Formation energy, mean nearest-neighbour distance and density of crystals that contain thorium

The following table contains calculated values: the formation energy, mean nearest-neighbour distance and density of 9 crystals that contain thorium, obtained with r2SCAN in the unnamed code.

| crystal | structure | formation energy (eV/atom) | mean nearest-neighbour distance (Å) | density (g/cm³) |
|---|---|---|---|---|
| ThPbBr6 | P-31c | -1.76 | 2.874 | 5.1 |
| ThTi2O6 | C2/m | -3.62 | 1.937 | 6.1 |
| ThZrTiO6 | Cm | -3.71 | 1.999 | 6.2 |
| ThOsSi3 | I4mm | -0.69 | 2.510 | 9.4 |
| ThN | rock salt | -1.74 | 2.584 | 11.8 |
| ThPb | I4_1/amd | -0.37 | 3.311 | 11.8 |
| ThBi | Imma | -0.38 | 3.327 | 11.9 |
| ThPb | R-3m | -0.28 | 3.465 | 12.0 |
| ThPt2B2C | I4/mmm | -0.73 | 1.956 | 13.6 |

On the whole, the crystals with the higher formation energy are also those with the larger mean nearest-neighbour distance. Not every pair follows this pattern. For ThOsSi3 the formation energy is -0.69 eV/atom and for ThPbBr6 it is -1.76 eV/atom, so ThOsSi3 has the higher formation energy, yet the mean nearest-neighbour distance of ThOsSi3, 2.510 Å, is smaller than the 2.874 Å of ThPbBr6.